The table below lists the volume per atom and phonon-limited resistivity at 300 K of 16 crystals that contain calcium, all calculated with r2SCAN in the unnamed plane-wave code.

| crystal | structure | volume per atom (Å³) | resistivity from phonons at 300 K (μΩ cm) |
|---|---|---|---|
| Ca3GeN | Pm-3m | 22.0 | 64.7 |
| Ca3MgO | Pm-3m | 24.4 | 15.8 |
| CaCuO2 | P4/mmm | 11.6 | 6.5 |
| CaPt6B2 | P6/mmm | 16.3 | 7.9 |
| CaCd | CsCl type | 27.8 | 10.8 |
| CaLi | CsCl type | 32.1 | 5.6 |
| CaCo2Ge2 | I4/mmm | 15.9 | 13.3 |
| CaSi | Cmcm | 23.7 | 37.4 |
| CaAg2Ge2 | I4/mmm | 20.4 | 11.7 |
| Ca3SnN | Pm-3m | 23.3 | 53.2 |
| Ca3SiN | Pm-3m | 21.9 | 61.2 |
| CaCu2Ge2 | I4/mmm | 17.2 | 9.9 |
| CaSi2 | CdI2 type | 21.4 | 23.7 |
| CaMg3 | Fm-3m | 26.0 | 12.3 |
| CaNi2 | cubic Laves | 15.0 | 24.7 |
| CaPt2 | cubic Laves | 18.7 | 26.5 |

Across these crystals, the phonon-limited resistivity at 300 K showed no clear dependence on the volume per atom. At the top of the range for phonon-limited resistivity at 300 K stood Ca3GeN with 64.7 μΩ cm, and at the bottom stood CaLi with 5.6 μΩ cm.